A table of Young's modulus, formation energy, mean nearest-neighbour distance and density for crystals that contain lead

We calculated the Young's modulus, formation energy, mean nearest-neighbour distance and density of 17 crystals that contain lead with PET-MAD-S 1.6, using UPET. The results are shown in the table below.

<table>
<tr><th>crystal</th><th>Young's modulus (GPa)</th><th>formation energy (eV/atom)</th><th>mean nearest-neighbour distance (Å)</th><th>density (g/cm³)</th></tr>
<tr><td>Zn2Pb3Te4Se (C2/m)</td><td>37.78</td><td>-0.4506</td><td>2.7407</td><td>6.9</td></tr>
<tr><td>Mg3PbTe2Se2 (R3m)</td><td>75.62</td><td>-1.0266</td><td>2.8760</td><td>5.6</td></tr>
<tr><td>Rb2CdPbBr6 (P4/mmm)</td><td>25.31</td><td>-1.5225</td><td>3.0041</td><td>4.3</td></tr>
<tr><td>SiGe4SnPb2 (Amm2)</td><td>63.02</td><td>0.1727</td><td>2.5632</td><td>6.2</td></tr>
<tr><td>ZnPb2TeSe2 (I4/mmm)</td><td>43.59</td><td>-0.4995</td><td>2.8583</td><td>7.6</td></tr>
<tr><td>Pb4P (I4/mmm)</td><td>23.06</td><td>0.1150</td><td>3.1856</td><td>9.9</td></tr>
<tr><td>Si2Ge3Pb (Imm2)</td><td>90.19</td><td>0.1206</td><td>2.4530</td><td>5.5</td></tr>
<tr><td>MgPb3S4 (R-3m)</td><td>75.44</td><td>-0.9141</td><td>2.8670</td><td>6.6</td></tr>
<tr><td>Cd3Sn2PbS6 (Pm)</td><td>61.50</td><td>-0.6137</td><td>2.7225</td><td>5.9</td></tr>
<tr><td>Ge7SnPb4 (Cm)</td><td>54.92</td><td>0.2055</td><td>2.6313</td><td>6.7</td></tr>
<tr><td>Ca3PbF8 (Cmmm)</td><td>92.59</td><td>-3.8312</td><td>2.3783</td><td>4.6</td></tr>
<tr><td>SnPb4Se5 (I4/mmm)</td><td>58.93</td><td>-0.6299</td><td>3.0561</td><td>7.6</td></tr>
<tr><td>Cs4SnPb3I12 (I4/m)</td><td>17.81</td><td>-1.3089</td><td>3.3299</td><td>4.8</td></tr>
<tr><td>CdSnPb2S4 (P4/mmm)</td><td>73.72</td><td>-0.5965</td><td>2.9131</td><td>6.5</td></tr>
<tr><td>Si4GePb2C5 (Pm)</td><td>207.17</td><td>0.4951</td><td>1.9720</td><td>6.3</td></tr>
<tr><td>Ge7Pb (P3m1)</td><td>76.26</td><td>0.1129</td><td>2.4998</td><td>5.9</td></tr>
<tr><td>CdPbAsP (P-4)</td><td>56.12</td><td>-0.0187</td><td>2.6113</td><td>6.2</td></tr>
</table>

There is a tendency in the table: where the Young's modulus is higher, the mean nearest-neighbour distance is usually smaller. It is a tendency, not a strict law, so some crystals may not follow it. Mg3PbTe2Se2 does not follow this pattern. Its Young's modulus of 75.62 GPa is higher than the 56.12 GPa of CdPbAsP, yet its mean nearest-neighbour distance, 2.8760 Å, is larger than that of CdPbAsP (2.6113 Å). Among these crystals, the Young's modulus is highest for Si4GePb2C5, where it reaches 207.17 GPa. It is lowest for Cs4SnPb3I12, at 17.81 GPa.